# Calculated electron affinity, ionisation energy and minimum direct gap of films with (110) faces

The table below lists the electron affinity, ionisation energy and minimum direct gap of 9 films with (110) faces. All values were calculated with SCAN in VASP 6.6.1. The crystal structures used here had been relaxed beforehand with a different method, PBEsol.

```
crystal        crystal structure                    film  electron affinity (eV)  ionisation energy (eV)  minimum direct gap (eV)
PtSnS4(110)                 Imma                  10.2 Å                    5.24                     6.1                      0.8
BAs(110)             zinc blende                  21.9 Å                    4.75                     5.3                      1.8
ZnSe(110)            zinc blende                  10.0 Å                    3.63                     5.9                      2.3
Mg2Si(110)          antifluorite                  11.2 Å                    3.55                     4.1                      0.7
ZnTe(110)            zinc blende                  10.7 Å                    3.29                     5.3                      2.1
NaBS2(110)                P2_1/c                   8.5 Å                    2.93                     5.3                      2.4
Y2ScInN4(110)               P4mm                   7.1 Å                    2.31                     3.6                      1.3
SrS(110)                       –  8 Å, Sr at the surface                    1.60                     4.4                      2.8
BaSrS2(110)                    –  8 Å, Ba at the surface                    1.13                     3.7                      2.6
```

When the crystals are compared in pairs, the one with the higher ionisation energy usually also has the larger electron affinity. An exception to this tendency is formed by NaBS2(110) and Mg2Si(110). The ionisation energy of NaBS2(110) is higher (5.3 eV against 4.1 eV), yet its electron affinity (2.93 eV) is smaller than that of Mg2Si(110) (3.55 eV). The lowest ionisation energy in this set, 3.6 eV, belongs to Y2ScInN4(110), and the highest ionisation energy, 6.1 eV, belongs to PtSnS4(110).